Crystals that contain indium: band gaps

This page collects the calculated band gaps of 10 crystals that contain indium, obtained with RPBE in GPAW. Relaxation of the structures was done earlier with PBEsol, not with the method used here. The mean atomic mass is not a calculated result but follows from the formula.

```
crystal     structure  mean atomic mass (u)  band gap (eV)
InSb         wurtzite                   118          0.000
In2SbP           P3m1                    96          0.000
InCuAgPd         P3m1                    98          0.000
InCuO            C2/c                    65          0.000
InFeCo2       Heusler                    72          0.000
Al2In2BAs5         Cm                    67          0.437
GaInP2           P3m1                    62          1.016
AlGaInN3         P2_1                    42          1.797
NaInO2           R-3m                    42          2.230
AlGa2InO6          R3                    38          2.816
```

Crystals that contain gallium (3 in the table) average 1.876 eV in band gap, the rest 0.381 eV. In most cases, a crystal with a higher mean atomic mass has a smaller band gap. Not all crystals follow this. Al2In2BAs5 has a higher mean atomic mass than InCuO (67 u against 65 u) but a larger band gap (0.437 eV against 0.000 eV).

With RPBE, band gaps typically come out smaller than in measurements. Some of these crystals exist only on paper, and calculations like these cannot tell whether all of them can be made.